Each of the 8 thallium-doped crystals below is given with its distance to the site's neighbours and change in volume per atom. These were calculated with MACE-MPA-0 in MACE 0.3.16.

```
crystal	crystal structure	defect	mean distance to neighbours (Å)	change in volume (%)
In4CuAg3Te8	P-4	Tl-doped, cell of 32 atoms	2.938	0.357
PbCl2	Pnma	Tl-doped, cell of 24 atoms	3.222	3.236
SnPb3S4	P4/mmm	Tl-doped, cell of 32 atoms	3.129	0.498
SiB3	Imma	Tl-doped, cell of 64 atoms	2.226	1.517
BaIn2O4	P2_1/m	Tl-doped, cell of 28 atoms	2.337	1.216
Zn3AlInO6	R3m	Tl-doped, cell of 44 atoms	2.200	2.159
Zn5Hg3S8	P3m1	Tl-doped, cell of 48 atoms	2.628	0.366
NiSi3P4	Fmm2	Tl-doped, +0.75% biaxial strain in the (110) plane, cell of 32 atoms	2.546	1.804
```

No clear link between distance to the site's neighbours and change in volume per atom appears in these data. At 3.222 Å, the distance to the site's neighbours of Tl-doped PbCl2 is the largest here. The distance to the site's neighbours of Tl-doped Zn3AlInO6, 2.200 Å, is the smallest.